This table covers 9 point defects in crystals that contain magnesium. The distance to the site's neighbours, change in volume per atom and substitution energy shown for each were calculated with PBE, with VASP as the code.

```
crystal    crystal structure                                                              defect  mean distance to neighbours (Å)  change in volume (%)  substitution energy (eV)
Mg2CdO3                P-3m1                                           P-doped, cell of 24 atoms                             2.46                   6.7                       6.1
MgHf2IN3              P4/mmm                                          Zn-doped, cell of 28 atoms                             2.26                  −0.1                       2.3
MgAlGaO4                Imma                                          Bi-doped, cell of 28 atoms                             2.24                   6.6                       7.2
MgTe                wurtzite                                          In-doped, cell of 36 atoms                             3.01                   1.3                       1.8
Mg2SiSnN4                I-4                                          Cu-doped, cell of 32 atoms                             2.11                  −0.6                       3.3
MgF2                P4_2/mnm  O-doped, +1.5% biaxial strain in the (001) plane, cell of 24 atoms                             2.06                   0.3                       3.9
Mg2Ge           antifluorite                                           P-doped, cell of 24 atoms                             2.80                  −1.0                      −0.4
LiMgHgPd               F-43m                                          Au-doped, cell of 32 atoms                             2.79                  −0.8                      −0.3
CaMgF4                I4_1md                                          Cu-doped, cell of 24 atoms                             2.12                  −3.7                       7.3
```

Looking at the substitution energy, Cu-doped CaMgF4 comes out on top with 7.3 eV, and P-doped Mg2Ge comes last with −0.4 eV. On the whole, the distance to the site's neighbours goes down as the substitution energy goes up: where the substitution energy is higher, the distance to the site's neighbours is mostly smaller. For P-doped Mg2CdO3 against Cu-doped Mg2SiSnN4 it works the other way: the higher substitution energy belongs to P-doped Mg2CdO3 (6.1 eV against 3.3 eV), but the distance to the site's neighbours of P-doped Mg2CdO3 is larger (2.46 Å against 2.11 Å). These are neutral defects, and the energies refer to exchange of atoms with the pure elements.